MACE calculations with MACE-MPA-0+D3(BJ) give the mean nearest-neighbour distances listed here for 6 crystals that contain tantalum. Mean atomic mass is fixed by the formula, so it is not a result of these calculations.

```json
[
  {"crystal": "TaAs", "structure": "I4_1md", "mean atomic mass (u)": 127.9, "mean nearest-neighbour distance (Å)": 2.59},
  {"crystal": "LuTaO4", "structure": "P-42_1m", "mean atomic mass (u)": 70.0, "mean nearest-neighbour distance (Å)": 2.01},
  {"crystal": "Ta3SbO10", "structure": "Pm", "mean atomic mass (u)": 58.9, "mean nearest-neighbour distance (Å)": 1.94},
  {"crystal": "Ta3VO10", "structure": "Pm", "mean atomic mass (u)": 53.8, "mean nearest-neighbour distance (Å)": 1.91},
  {"crystal": "YScTa2O8", "structure": "P2", "mean atomic mass (u)": 52.0, "mean nearest-neighbour distance (Å)": 1.97},
  {"crystal": "ScTaNbAlO8", "structure": "Cm", "mean atomic mass (u)": 39.5, "mean nearest-neighbour distance (Å)": 1.91}
]
```

Where the mean atomic mass is higher, the mean nearest-neighbour distance is usually larger too. An exception: Ta3SbO10 has a higher mean atomic mass than YScTa2O8 (58.9 u against 52.0 u), while its mean nearest-neighbour distance is smaller (1.94 Å against 1.97 Å).